Here we compare 9 crystals of space group I-42m. We calculate their formation energy, density and elastic constant C44 with MACE-MPA-0, using MACE.

```
crystal,formation energy (eV/atom),density (g/cm³),C44 (GPa)
In2CdGeP4,-0.16,4.49,34.5
In2CdGeAs4,-0.17,5.28,28.9
AlGaAg2S4,-0.61,4.18,24.7
In2CdGeSb4,-0.04,5.44,22.2
MnAg2SnS4,-0.35,4.49,19.4
In2CdGeBi4,0.10,6.91,10.0
Hf3NbO8,-3.41,9.34,6.9
NiPb3P4,0.12,6.40,6.8
ZrHf2NbO8,-3.36,8.14,2.0
```

Of all entries, In2CdGeP4 shows the highest elastic constant C44 (34.5 GPa), while ZrHf2NbO8 shows the lowest elastic constant C44 (2.0 GPa). Crystals with a higher elastic constant C44 mostly have a lower density. In2CdGeP4 and AlGaAg2S4 break the tendency. The elastic constant C44 is higher for In2CdGeP4 (34.5 GPa, against 24.7 GPa), while the density is higher for In2CdGeP4 (4.49 g/cm³, against 4.18 g/cm³). On average, the elastic constant C44 is 23.9 GPa for the 4 crystals that contain indium and 12.0 GPa for the others. Each step down the group lowers the elastic constant C44: In2CdGeP4 34.5 GPa, In2CdGeAs4 28.9 GPa, In2CdGeSb4 22.2 GPa, In2CdGeBi4 10.0 GPa.